Surface energy, work function and mean nearest-neighbour distance of films that contain palladium

Computed with r2SCAN (unnamed code): surface energy, work function and mean nearest-neighbour distance for 11 films that contain palladium.

```
crystal        crystal structure    film  surface energy (J/m²)  work function (eV)  mean nearest-neighbour distance (Å)
AuPd(110)                 P4/mmm  10.0 Å                   1.49               5.331                               2.8163
Au2Pd(001)                I4/mmm   6.0 Å                   1.13               5.185                               2.7965
Pd2Pt(001)                I4/mmm   5.9 Å                   1.78               5.059                               2.7444
Pd4Mo(10-11)                R-3m   7.1 Å                   1.98               4.783                               2.6727
Pd3Sn(311)            Cu3Au type   3.6 Å                   1.51               4.758                               2.6971
Zn2AuPd(110)             Heusler   4.4 Å                   1.09               4.641                               2.6648
AlPd(110)                  P2_13  10.3 Å                   1.85               4.636                               2.5249
Cu3Pd(311)            Cu3Au type   5.5 Å                   1.83               4.548                               2.4947
Pd2SiGe(010)              Pmc2_1  18.5 Å                   1.62               4.302                               2.4462
NiPdSi2(010)              Pmc2_1  17.8 Å                   1.90               4.287                               2.3260
ThPd2Si2(100)             I4/mmm  10.4 Å                   1.75               4.135                               2.5562
```

Crystals with a larger work function mostly have a larger mean nearest-neighbour distance too. Cu3Pd(311) breaks the pattern relative to ThPd2Si2(100), with a larger work function (4.548 eV vs 4.135 eV) but a smaller mean nearest-neighbour distance (2.4947 Å vs 2.5562 Å). The largest mean nearest-neighbour distance belongs to AuPd(110) (2.8163 Å) and the smallest to NiPdSi2(010) (2.3260 Å).